Calculations with PBE in SIESTA gave the density, mean nearest-neighbour distance and formation energy shown below for 14 crystals that contain platinum. Unlike the other columns, the mean atomic mass is fixed by the formula alone.

| crystal | density (g/cm³) | mean nearest-neighbour distance (Å) | mean atomic mass (u) | formation energy (eV/atom) |
|---|---|---|---|---|
| Al3Pt (P2/m) | 6.875 | 2.5863 | 69.01 | −0.3641 |
| Al3Co3CuPt (P4mm) | 8.760 | 2.4819 | 64.55 | −0.4896 |
| NiPtSi2 (Pmn2_1) | 9.241 | 2.3709 | 77.49 | −0.5492 |
| AlCuPt (half-Heusler) | 9.303 | 2.5487 | 95.20 | −0.3767 |
| NiPtAsI (P3m1) | 9.493 | 2.5712 | 113.90 | 0.0240 |
| ZrPtGe2 (Pmn2_1) | 9.799 | 2.6360 | 107.89 | −0.5489 |
| Al3CuPtRh3 (P4mm) | 9.842 | 2.5814 | 81.04 | −0.8710 |
| VPt7Si5Ge3 (Pm) | 11.585 | 2.4814 | 110.93 | −0.5078 |
| PdPtPbSb (P3m1) | 11.716 | 2.7915 | 157.62 | −0.2711 |
| TiAlPtW (P4mm) | 12.083 | 2.7130 | 113.44 | −0.4467 |
| Cd3Pt3Pb2 (Pmm2) | 12.886 | 2.8777 | 167.11 | −0.0690 |
| InCuPt2 (P4/mmm) | 14.738 | 2.8064 | 142.13 | −0.3121 |
| LaPt5 (P6/mmm) | 16.218 | 2.7917 | 185.72 | −0.7511 |
| Pt2Os (Immm) | 21.316 | 2.7257 | 193.46 | 0.1490 |

Most crystals with a higher density also show a higher mean atomic mass. The tendency does not hold for Al3CuPtRh3 and NiPtAsI. Although Al3CuPtRh3 has the higher density, 9.842 g/cm³ against 9.493 g/cm³, its mean atomic mass of 81.04 u is lower than the 113.90 u of NiPtAsI. Volume per atom: 19.9 Å³ for NiPtAsI, 13.7 Å³ for Al3CuPtRh3. This explains why NiPtAsI is less dense than Al3CuPtRh3 despite its heavier atoms, as density equals mean atomic mass over volume per atom. Of all entries, Pt2Os has the highest density (21.316 g/cm³). The lowest belongs to Al3Pt (6.875 g/cm³). Averaged over the 5 crystals that contain aluminium, the density is 9.373 g/cm³. Over the remaining crystals it is 12.999 g/cm³.